**Minimum direct gaps of crystals of space group R3m: calculated values**

Calculations with PBEsol in Quantum ESPRESSO 7.5 gave the minimum direct gaps of 10 crystals of space group R3m, which the table reports. The crystal structures were relaxed beforehand with PBE. The mean atomic mass is taken from the formula, not calculated.

```
crystal      minimum direct gap (eV)  mean atomic mass (u)
ZrSi4C5                          0.7                  26.4
GaAlN2                           2.5                  31.2
KNaNb2O6                         2.4                  34.4
AlInO3                           2.2                  38.0
GaAlP2                           1.7                  39.7
SiGe                             0.4                  50.4
AlInP2                           1.3                  50.9
Al5In2As5P2                      0.7                  57.2
GaAlAs2                          0.6                  61.6
AlGaSbP                          0.2                  62.4
```

In the table, the minimum direct gap of GaAlN2 (2.5 eV) is the largest, and that of AlGaSbP (0.2 eV) the smallest. Ordering the crystals by mean atomic mass shows that the minimum direct gap is generally smaller where the mean atomic mass is higher. Compared with ZrSi4C5, AlInO3 has a higher mean atomic mass (38.0 u against 26.4 u) but a minimum direct gap that is larger (2.2 eV against 0.7 eV). This pair runs against the tendency. Replacing one element by the next one down its group gives the series GaAlN2 2.5 eV, GaAlP2 1.7 eV, GaAlAs2 0.6 eV. The minimum direct gap decreases at each step.